This section reports calculated values of the volume per atom and density of states near the Fermi level for 10 crystals that contain bismuth. All calculations were carried out in VASP at the MS2 level.

| crystal | structure | volume per atom (Å³) | DOS within 0.2 eV of the Fermi level (states/eV per atom) |
|---|---|---|---|
| CuBiH4 | R-3m | 10.05 | 0.246 |
| Li2PbBiN | P4mm | 18.85 | 0.106 |
| Y4BiAsO4 | C2/m | 18.97 | 0.132 |
| PdBi | NiAs type | 22.09 | 0.465 |
| PtBi | NiAs type | 22.47 | 0.468 |
| Li2PbBiP | P4mm | 23.95 | 0.387 |
| Li2PbBiSb | P4mm | 27.62 | 0.425 |
| BiSb | NiAs type | 31.35 | 0.454 |
| In2Bi | antifluorite | 33.06 | 0.651 |
| BiSb | zinc blende | 43.14 | 0.506 |

- Ordering the crystals by density of states near the Fermi level shows that the volume per atom mostly follows. Those with a higher density of states near the Fermi level usually have a larger volume per atom.
- The trend does not hold for all pairs. The density of states near the Fermi level of PdBi is higher than that of Li2PbBiP (0.465 states/eV per atom against 0.387 states/eV per atom), but its volume per atom is smaller (22.09 Å³ against 23.95 Å³).
- The density of states near the Fermi level ranges from 0.106 states/eV per atom for Li2PbBiN to 0.651 states/eV per atom for In2Bi.